## Debye temperature, elastic constant C12 and elastic constant C11 of crystals of two elements

Using MACE with MACE-MPA-0, we calculated the Debye temperature, elastic constant C12 and elastic constant C11 of 12 crystals of two elements. The table summarises these values.

\begin{tabular}{lrrrr}
\hline
crystal & structure & elastic Debye temperature (K) & C12 (GPa) & C11 (GPa) \\
\hline
La7Co3 & P6\_3mc & 162 & 34 & 63.7 \\
LaP & rock salt & 332 & 28 & 149.8 \\
YS & rock salt & 381 & 26 & 216.8 \\
CaGa5 & F-43m & 147 & 32 & 57.8 \\
In3Ag2 & P-3m1 & 99 & 46 & 55.8 \\
TiAl & NiAs type & 483 & 99 & 152.1 \\
LiBr & rock salt & 259 & 18 & 42.2 \\
CsHg2 & cubic Laves & 60 & 6 & 11.3 \\
YZr3 & Cu3Au type & 263 & 62 & 97.9 \\
Mn2Al & I4/mmm & 528 & 81 & 249.5 \\
PtRu5 & P-3m1 & 503 & 187 & 603.2 \\
CdO & wurtzite & 224 & 90 & 126.6 \\
\hline
\end{tabular}

The highest Debye temperature in the table belongs to Mn2Al (528 K). The lowest Debye temperature belongs to CsHg2 (60 K). Crystals with a higher Debye temperature mostly have a higher elastic constant C11 as well, although this is a tendency rather than a strict rule. Not every pair follows this. Although LiBr has a higher Debye temperature than La7Co3 (259 K against 162 K), its elastic constant C11 is lower (42.2 GPa against 63.7 GPa).